# Point defects in crystals that contain gallium: outward shift of the neighbours and maximum shift of a host atom

The table below lists the outward shift of the neighbours and maximum shift of a host atom of 6 point defects in crystals that contain gallium, calculated with PBEsol+D3(BJ) in GPAW.

```
crystal     crystal structure                                            defect  mean outward shift of neighbours (Å)  max. shift of a host atom (Å)
Ga5As4P                    Cm        As vacancy (site 1 of 4), cell of 29 atoms                                 −0.29                          0.809
Ga5InAs4P2                 Pm        As vacancy (site 1 of 4), cell of 23 atoms                                 −0.23                          0.801
Ga6As5P                  P3m1        As vacancy (site 3 of 5), cell of 35 atoms                                 −0.41                          0.592
GaP               zinc blende                       P vacancy, cell of 31 atoms                                 −0.25                          0.255
Ga5BP6                   P3m1  Ga-on-P antisite (site 3 of 6), cell of 36 atoms                                  0.04                          0.096
Ga2AsP                    R3m                Ga-on-P antisite, cell of 28 atoms                                  0.04                          0.088
```

Crystals with a larger maximum shift of a host atom mostly have a smaller outward shift of the neighbours. The As vacancy in Ga5As4P and the As vacancy in Ga6As5P go against this. The maximum shift of a host atom of the As vacancy in Ga5As4P is larger (0.809 Å against 0.592 Å), but its outward shift of the neighbours is larger than that of the As vacancy in Ga6As5P (−0.29 Å against −0.41 Å).